Computed values of minimum optical phonon frequency and density across crystals of four elements

For 6 crystals of four elements, the minimum optical phonon frequency and density were calculated with PBE using the unnamed code. The results are collected in the following table.

```
crystal,min. optical phonon at Γ (cm⁻¹),density (g/cm³)
CdSnTeS (R3m),51.6,6.04
HfTi2Ge3O9 (P4mm),-150.4,5.22
Zn4Cu4AsP3 (P-43m),15.2,5.99
CoIrSiGe (P2_1),58.0,11.19
Ba2CaTeO6 (Fm-3m),-57.2,5.85
Sr2ZrHfO6 (I4/m),-84.2,6.38
```

The highest minimum optical phonon frequency in the table belongs to CoIrSiGe (58.0 cm⁻¹), the lowest to HfTi2Ge3O9 (-150.4 cm⁻¹). As a rule, the crystals whose density is higher are also those whose minimum optical phonon frequency is higher. The tendency is not without exceptions. One departure from the trend concerns Sr2ZrHfO6 and Zn4Cu4AsP3. With a density of 6.38 g/cm³, Sr2ZrHfO6 lies above Zn4Cu4AsP3 at 5.99 g/cm³, but its minimum optical phonon frequency, -84.2 cm⁻¹, is lower than that of Zn4Cu4AsP3, 15.2 cm⁻¹. The 3 crystals that contain oxygen have a mean minimum optical phonon frequency of -97.3 cm⁻¹, compared with 41.6 cm⁻¹ for the remaining ones.

PBE usually gives volumes slightly larger than measured, and therefore densities that are slightly too low. In the phonon table, a negative frequency denotes an imaginary frequency, which indicates that the structure is not stable in this form.